For 9 crystals that contain iron, net spin moment per atom, degree of spin polarisation near the Fermi level, density of states near the Fermi level and Fermi velocity were calculated with PBE in SIESTA 5.4.2 and are given in the table.

```
crystal	net moment per atom (μB)	degree of spin polarisation (%)	DOS within 0.2 eV of the Fermi level (states/eV per atom)	mean Fermi velocity (×10⁵ m/s)
FeNiPtW (P4mm)	0.845	36	0.81	3.249
FePd3 (Pmmm)	1.011	53	0.73	3.866
MnFeCoPd (P4mm)	2.096	55	0.87	2.288
MnFeCoPt (P4mm)	2.189	56	0.68	3.171
FeCo2Ni (P3m1)	1.616	61	0.83	3.213
Fe2NiPt (C2/m)	1.652	62	0.86	3.164
Fe2CoNi (Imm2)	1.841	65	0.98	2.542
Fe2CoPd (I4/mmm)	1.888	70	0.94	3.224
MnFe2Ge (Heusler)	0.765	92	1.03	1.405
```

The highest degree of spin polarisation near the Fermi level was found for MnFe2Ge, at 92 %. The lowest degree of spin polarisation near the Fermi level was that of FeNiPtW, at 36 %. In most pairs of crystals, the one with the higher density of states near the Fermi level also had the higher degree of spin polarisation near the Fermi level. The comparison of FeNiPtW with MnFeCoPt ran the other way. With 0.81 states/eV per atom against 0.68 states/eV per atom, FeNiPtW had the higher density of states near the Fermi level, yet its degree of spin polarisation near the Fermi level of 36 % was lower than the 56 % of MnFeCoPt. Of the crystals listed, 3 contain platinum. Their mean degree of spin polarisation near the Fermi level was 51 %, that of the others 66 %.